For 12 crystals of space group R3m that contain oxygen, the formation energy and minimum direct gap were calculated with PBE using CP2K 2026.2, and the results are collected in the table below. The mean atomic mass listed here requires no calculation beyond averaging the atomic masses in the formula.

```
crystal     mean atomic mass (u)  formation energy (eV/atom)  minimum direct gap (eV)
MgScGaO4                    29.0                     -2.6443                     3.11
HfSi2GeO8                   36.3                     -2.5147                     3.78
MgZn2Cd2O5                  46.0                     -1.4316                     0.31
CaMg2HgO4                   44.2                     -2.0180                     1.35
ZnAlGaO4                    32.3                     -2.0013                     1.77
Ca3SiO5                     25.4                     -2.9870                     3.36
ZrSi2GeO8                   29.0                     -2.4582                     3.78
Zn3SiO5                     33.8                     -1.6825                     1.39
SrHfCO                      73.5                     -1.4628                     0.95
ZnIn2O4                     51.3                     -1.4218                     0.45
Sc2ZnO4                     31.3                     -2.8632                     2.94
CoAgSO                      53.7                     -0.3387                     0.24
```

- Taken as a whole, the table suggests that a smaller minimum direct gap usually accompanies a higher formation energy.
- An exception is ZrSi2GeO8 compared with Sc2ZnO4: although the formation energy of ZrSi2GeO8 is higher (-2.4582 eV/atom against -2.8632 eV/atom), its minimum direct gap is larger (3.78 eV against 2.94 eV).
- Among the crystals that contain silicon, 4 in all, the mean minimum direct gap comes to 3.08 eV, whereas the other entries give a mean of 1.39 eV.